Crystals of space group Cm: density and volume per atom

This table contains 14 crystals of space group Cm. Their density and volume per atom were computed with r2SCAN in GPAW 26.7.0. The mean atomic mass listed in the table is obtained from the formula alone.

| crystal | density (g/cm³) | volume per atom (Å³) | mean atomic mass (u) |
|---|---|---|---|
| KPH2SO3 | 2.20 | 14.32 | 19.02 |
| Si2SnC | 4.35 | 17.83 | 46.72 |
| GaAlAs2 | 4.46 | 22.92 | 61.64 |
| AlIn5As3P3 | 4.89 | 26.01 | 76.56 |
| Si4GeSn2C5 | 4.93 | 13.55 | 40.20 |
| Zn2CdHgS4 | 5.29 | 22.45 | 71.50 |
| Si2Ge3SnC6 | 5.33 | 12.06 | 38.74 |
| AlInO3 | 5.53 | 11.39 | 37.96 |
| VMo2Si5Ge | 6.25 | 13.46 | 50.66 |
| Cd6TeSeS4 | 6.34 | 22.02 | 84.11 |
| HgCdTe2 | 6.69 | 35.28 | 142.05 |
| ZnCdHg3Te4Se | 6.96 | 32.65 | 136.89 |
| Hg5SeS4 | 7.46 | 26.95 | 121.02 |
| Ti4TaW3C4 | 10.51 | 12.79 | 81.00 |

In most cases, the mean atomic mass is higher where the volume per atom is larger. One departure is seen for Si2SnC, whose volume per atom of 17.83 Å³ is larger than the 12.79 Å³ of Ti4TaW3C4, while its mean atomic mass of 46.72 u is lower than the 81.00 u of Ti4TaW3C4.